# Computed substitution energy and distance to the site's neighbours of point defects in crystals that contain oxygen

For 12 point defects in crystals that contain oxygen, we calculated the substitution energy and distance to the site's neighbours with PET-OMat-S, using UPET 0.3.1. The results are given below.

| crystal | crystal structure | defect | substitution energy (eV) | mean distance to neighbours (Å) |
|---|---|---|---|---|
| GePbB2O6 | R-3 | Si-doped, cell of 40 atoms | 0.630 | 1.68 |
| MgZnO2 | P-4m2 | Al-doped, cell of 32 atoms | −0.211 | 1.82 |
| La2SeO2 | P-3m1 | Ti-doped, cell of 30 atoms | 3.194 | 1.96 |
| ZrO2 | P4_2/nmc | Ru-doped, cell of 48 atoms | 8.659 | 1.97 |
| SbO2 | C2/c | Te-doped, cell of 36 atoms | 1.681 | 2.05 |
| GaInO3 | P6_3/mmc | Zn-doped, cell of 30 atoms | 2.321 | 2.06 |
| Al2O3 | R-3 | Zn-doped, cell of 40 atoms | 5.555 | 2.08 |
| AlGaAg2O4 | P-3m1 | Zn-doped, cell of 32 atoms | 4.917 | 2.09 |
| Ti3PbO7 | P2_1/m | In-doped, cell of 44 atoms | 0.277 | 2.18 |
| MgHfTiO5 | C2/m | La-doped, cell of 48 atoms | 3.065 | 2.37 |
| LiNbO3 | R3c | Sn-doped, cell of 40 atoms | 3.631 | 2.41 |
| SrTiO3 | cubic perovskite | La-doped, cell of 40 atoms | −1.362 | 2.74 |

Values of the distance to the site's neighbours lie between 1.68 Å, for Si-doped GePbB2O6, and 2.74 Å, for La-doped SrTiO3. The distance to the site's neighbours and the substitution energy show no clear relation in this set. Ti-doped La2SeO2 and Ru-doped ZrO2 have nearly the same distance to the site's neighbours (1.96 Å and 1.97 Å) but clearly different values of the substitution energy (3.194 eV and 8.659 eV).